# Calculated gap between filled and empty levels, change in volume per atom and distance to the site's neighbours of nitrogen-doped crystals that contain oxygen

For 15 nitrogen-doped crystals that contain oxygen I computed the gap between filled and empty levels, change in volume per atom and distance to the site's neighbours with r2SCAN in VASP. The table gives the results.

| crystal | crystal structure | defect | gap between filled and empty levels (eV) | change in volume (%) | mean distance to neighbours (Å) |
|---|---|---|---|---|---|
| Al2CO | P-6m2 | N-doped, cell of 32 atoms | 0.00 | 0.233 | 2.023 |
| ScInCu2O4 | P-3m1 | N-doped, cell of 32 atoms | 0.00 | 0.307 | 1.766 |
| K2O | antifluorite | N-doped, cell of 24 atoms | 0.00 | 1.949 | 2.836 |
| WO3 | ReO3 type | N-doped, cell of 32 atoms | 0.00 | 0.602 | 1.928 |
| Ba3Ti2O7 | Fmm2 | N-doped, cell of 24 atoms | 0.00 | 0.637 | 2.085 |
| NaO | P-62m | N-doped, cell of 36 atoms | 0.00 | 0.977 | 1.424 |
| AlInCdO4 | Imma | N-doped, cell of 28 atoms | 0.39 | 0.366 | 2.110 |
| NaTlO2 | R-3m | N-doped, cell of 28 atoms | 0.55 | 0.740 | 2.431 |
| Mn2CrO4 | C2/c | N-doped, cell of 28 atoms | 0.65 | -0.976 | 1.970 |
| HfO2 | P4_2/nmc | N-doped, cell of 24 atoms | 0.98 | 0.827 | 2.076 |
| ScBiSO2 | P-6m2 | N-doped, cell of 30 atoms | 1.07 | 0.700 | 2.821 |
| Zr2HfTiO8 | Cmmm | N-doped, cell of 24 atoms | 1.25 | 0.921 | 2.132 |
| CrBO3 | R-3c | N-doped, cell of 40 atoms | 1.31 | -0.094 | 1.466 |
| Na2PHO4 | P2_1 | N-doped, cell of 32 atoms | 1.57 | 1.195 | 1.602 |
| In2Ge2O7 | C2/m | N-doped, cell of 33 atoms | 2.08 | 0.685 | 1.817 |

The distance to the site's neighbours and the gap between filled and empty levels do not appear to be related in any clear way here. With a distance to the site's neighbours of 2.110 Å for N-doped AlInCdO4 and 2.132 Å for N-doped Zr2HfTiO8, the two are close, yet the gap between filled and empty levels differs clearly: 0.39 eV against 1.25 eV.